# Computed densities of states near the Fermi level for a set of crystals of space group P-62m

Below we give the densities of states near the Fermi level for 7 crystals of space group P-62m, as calculated with SCAN in GPAW. All calculations use structures that we first relax with PBEsol. The mean atomic mass column reflects the composition only and is not a result of the calculations.

| crystal | DOS within 0.2 eV of the Fermi level (states/eV per atom) | mean atomic mass (u) |
|---|---|---|
| NbGaP | 0.46 | 64.5 |
| Li6PtPb2 | 0.22 | 72.3 |
| Ru2Si | 0.64 | 76.7 |
| Pd2Si | 0.21 | 80.3 |
| TaGaP | 0.42 | 93.9 |
| Pt2Si | 0.20 | 139.4 |
| Pt2Ge | 0.19 | 154.3 |

The density of states near the Fermi level and the mean atomic mass run in opposite directions: where the density of states near the Fermi level is higher, the mean atomic mass is usually lower. The trend does not hold for Ru2Si and NbGaP. Although the density of states near the Fermi level of Ru2Si is higher (0.64 states/eV per atom against 0.46 states/eV per atom), its mean atomic mass is higher (76.7 u against 64.5 u). The highest density of states near the Fermi level belongs to Ru2Si (0.64 states/eV per atom) and the lowest density of states near the Fermi level to Pt2Ge (0.19 states/eV per atom).